For 10 point defects in crystals that contain molybdenum, the table gives substitution energy, distance to the site's neighbours and change in volume per atom as calculated with PET-OMAD-S in UPET.

| crystal | crystal structure | defect | substitution energy (eV) | mean distance to neighbours (Å) | change in volume (%) |
|---|---|---|---|---|---|
| TlMo3Se3 | P6_3/m | In-doped, cell of 28 atoms | 0.328 | 3.46 | -0.614 |
| ZrHfMo4 | F-43m | V-doped, cell of 24 atoms | 1.508 | 3.10 | -1.548 |
| TiAl10Mo | R-3 | Ge-doped, cell of 48 atoms | 0.072 | 2.81 | 0.018 |
| PtMo3 | Pm-3n | Pd-doped, cell of 32 atoms | 0.722 | 2.77 | -0.073 |
| Mo | bcc | Li-doped, cell of 32 atoms | 1.237 | 2.72 | -0.650 |
| MoSi2 | I4/mmm | As-doped, cell of 27 atoms | 0.932 | 2.64 | 0.741 |
| MoN | WC type | Bi-doped, cell of 36 atoms | 4.711 | 2.39 | 3.384 |
| LiInMo3O8 | P3m1 | Bi-doped, cell of 26 atoms | 5.367 | 2.24 | 5.998 |
| TiNb3Mo2C3 | P3m1 | Ta-doped, cell of 36 atoms | 0.149 | 2.16 | 0.284 |
| WMoO6 | P4/nmm | V-doped, cell of 32 atoms | 0.645 | 1.84 | -1.029 |

Sorting by change in volume per atom leaves the substitution energy without any clear pattern. At 5.367 eV, the substitution energy of Bi-doped LiInMo3O8 is the highest in the table. At 0.072 eV, that of Ge-doped TiAl10Mo is the lowest. Defect energies are for neutral defects, with atoms exchanged with the pure elements.